Computed band gap and mean nearest-neighbour distance of crystals that contain hafnium

The table lists the band gap and mean nearest-neighbour distance of 10 crystals that contain hafnium, which we calculate with PBE+U in VASP. We compute the mean atomic mass from the formula rather than from the simulations.

| crystal | structure | mean atomic mass (u) | band gap (eV) | mean nearest-neighbour distance (Å) |
|---|---|---|---|---|
| Hf3GeO8 | Pm-3m | 61.3 | 0.00 | 2.16 |
| HfB2 | P6/mmm | 66.7 | 0.00 | 2.05 |
| Hf3NbO8 | Pm-3m | 63.0 | 0.00 | 2.19 |
| Hf3SnO8 | Pm-3m | 65.2 | 0.50 | 2.20 |
| Ce3HfO8 | P4/mmm | 60.6 | 2.17 | 2.32 |
| HfTiPb2O6 | R3m | 73.7 | 2.87 | 2.09 |
| BaHf2SnO6 | P4/mmm | 70.9 | 3.15 | 2.25 |
| NaLaHf2O6 | P4/mmm | 61.5 | 3.50 | 2.21 |
| HfO2 | P4_2/mnm | 70.2 | 3.90 | 2.09 |
| Hf2GeO6 | C222 | 58.4 | 4.27 | 1.85 |

Ce3HfO8 gives the largest mean nearest-neighbour distance, 2.32 Å. At the other end, Hf2GeO6 gives 1.85 Å. The band gap does not follow the mean nearest-neighbour distance in any clear way across these crystals. The mean nearest-neighbour distance barely separates Hf3SnO8 (2.20 Å) from NaLaHf2O6 (2.21 Å), while the band gap does: 0.50 eV against 3.50 eV. These calculations do not show whether all of these crystals can be made, and some of them exist only on paper.